### Bulk modulus, lattice parameter a, shear modulus and elastic constant C33, calculated for crystals with the rutile structure

This table holds calculated bulk modulus, lattice parameter a, shear modulus and elastic constant C33 for 6 crystals with the rutile structure. The method was r2SCAN+D3(BJ)-ATM, and the program was the unnamed code.

```
crystal  bulk modulus (GPa)  a (Å)  shear modulus (GPa)  C33 (GPa)
HfO2                 229.79   4.83                  109        492
SnO2                 211.05   4.75                   99        442
VO2                  242.85   4.53                  123        470
IrO2                 303.12   4.48                  108        676
GeO2                 256.42   4.40                  150        591
SiO2                 315.74   4.18                  229        773
```

Crystals with a higher elastic constant C33 mostly have a higher bulk modulus as well. HfO2 and VO2 go against this tendency. The elastic constant C33 of HfO2 is 492 GPa and that of VO2 is 470 GPa, but the bulk modulus of HfO2, 229.79 GPa, is lower than that of VO2, 242.85 GPa. In the series SiO2 773 GPa, GeO2 591 GPa, SnO2 442 GPa, one element moves down its group and the elastic constant C33 falls each time. The elastic constant C33 is highest for SiO2 and lowest for SnO2.